# Films with (10-11) faces: density of states near the Fermi level and work function

The density of states near the Fermi level and work function given here for 7 films with (10-11) faces were obtained by calculation, using LDA as implemented in VASP 6.6.1. All crystal structures in this set come from an earlier relaxation with r2SCAN.

| crystal | crystal structure | film | DOS within 0.2 eV of the Fermi level (states/eV per atom) | work function (eV) |
|---|---|---|---|---|
| AlB2(10-11) | P6/mmm | 14.2 Å | 0.1 | 4.59 |
| Sb3Te2(10-11) | R-3m | 10.9 Å | 0.3 | 4.96 |
| VB2(10-11) | P6/mmm | 3.9 Å | 0.4 | 5.10 |
| Zr3O2(10-11) | R-3c | 13.8 Å | 0.5 | 3.19 |
| Ba2N(10-11) | R-3m | 10.1 Å | 0.5 | 2.21 |
| Ru(10-11) | hcp | 4.1 Å | 1.1 | 5.31 |
| Ti(10-11) | hcp | 6.6 Å | 2.2 | 4.12 |

The highest density of states near the Fermi level in the table belongs to Ti(10-11), at 2.2 states/eV per atom. The lowest belongs to AlB2(10-11), at 0.1 states/eV per atom. Knowing the density of states near the Fermi level of a crystal in this set does not tell you much about its work function.